**Table of static permittivity and volume per atom for crystals that contain hydrogen**

Here are 16 crystals that contain hydrogen with their static permittivity and volume per atom. The values come from PBEsol calculations run in Quantum ESPRESSO.

| crystal | static relative permittivity | volume per atom (Å³) |
|---|---|---|
| KB3H3 (Fm-3m) | 5 | 11.7 |
| LiHS (Ama2) | 5 | 15.2 |
| Na2PdH4 (I4/mmm) | 7 | 12.9 |
| K2MgH4 (I4/mmm) | 8 | 15.1 |
| K3ZnH5 (I4/mcm) | 8 | 16.5 |
| SrHF (half-Heusler) | 8 | 15.9 |
| Rb3KH4 (Pm-3m) | 9 | 25.0 |
| CsRb3H4 (Pm-3m) | 10 | 27.4 |
| Cs3RbH4 (Pm-3m) | 11 | 29.6 |
| Ca2OsH6 (Fm-3m) | 11 | 10.1 |
| K4HCl3 (Pm-3m) | 12 | 29.0 |
| Mg3H3N (Pm-3m) | 13 | 10.5 |
| CsH (CsCl type) | 14 | 25.8 |
| YH3O3 (P6_3) | 16 | 8.3 |
| CsSrH3 (cubic perovskite) | 18 | 22.1 |
| ZnHF (half-Heusler) | 37 | 9.7 |

Static permittivity and volume per atom don't follow each other in any obvious way here.